# Results for crystals of four elements: degree of spin polarisation near the Fermi level and maximum atomic spin moment

Here you'll find 10 crystals of four elements. For each, the degree of spin polarisation near the Fermi level and maximum atomic spin moment were calculated with AM05 in VASP 6.6.1. All geometries were relaxed with PBE first, and the values here were calculated on those. Calculations like these don't show whether all of these crystals can actually be made, and some of them exist only on paper.

| crystal | degree of spin polarisation (%) | max. spin moment of an atom (μB) |
|---|---|---|
| AlInCo2Cu2 (P-6m2) | 28.5 | 1.02 |
| Mn6InAuC2 (P4/mmm) | 63.7 | 2.73 |
| Mn6AlAuC2 (P4/mmm) | 2.8 | 3.10 |
| GaInCo2Cu2 (P-6m2) | 32.9 | 1.08 |
| Ba2TiMnO6 (P4/mmm) | 100.0 | 2.70 |
| Mn6GaAuC2 (P4/mmm) | 56.3 | 2.94 |
| Ba2MnSnO6 (P4/mmm) | 100.0 | 2.78 |
| InTlCo2Cu2 (P-6m2) | 47.0 | 1.30 |
| Ba2HfMnO6 (P4/mmm) | 100.0 | 2.77 |
| Ba2ZrMnO6 (P4/mmm) | 100.0 | 2.78 |

The maximum atomic spin moment ranges from 1.02 μB for AlInCo2Cu2 up to 3.10 μB for Mn6AlAuC2. Sorting by degree of spin polarisation near the Fermi level doesn't bring the maximum atomic spin moment into any clear order here.